### Crystals that contain tellurium: elastic constant C13, density, Young's modulus and elastic constant C44

Entries: 6 crystals that contain tellurium. For each, elastic constant C13, density, Young's modulus and elastic constant C44 as calculated with PBEsol (VASP).

\begin{tabular}{lrrrr}
\hline
crystal & C13 (GPa) & density (g/cm³) & Young's modulus (GPa) & C44 (GPa) \\
\hline
Mg2HgTe3 (P3m1) & 25.97 & 5.175 & 33.3 & 10.53 \\
Ag2HgSiTe4 (I-42m) & 43.26 & 6.476 & 40.0 & 21.50 \\
Hg2TeS (I-42d) & 44.63 & 7.835 & 39.9 & 22.65 \\
AlGaCdTe4 (I-4) & 25.53 & 5.396 & 43.1 & 24.99 \\
Al2Te3 (R-3c) & 35.58 & 5.473 & 68.6 & 22.49 \\
NbTeF2 (P4/mmm) & 20.32 & 4.883 & 97.5 & 22.93 \\
\hline
\end{tabular}

Hg2TeS has the highest density in the table, 7.835 g/cm³. NbTeF2 has the lowest, 4.883 g/cm³. In most rows a higher elastic constant C13 goes with a higher density. Mg2HgTe3 vs AlGaCdTe4: the elastic constant C13 of Mg2HgTe3 is higher (25.97 GPa vs 25.53 GPa), its density lower (5.175 g/cm³ vs 5.396 g/cm³). Contrary to the trend. Mean density: 6.495 g/cm³ for the 3 crystals that contain mercury, 5.251 g/cm³ for the others.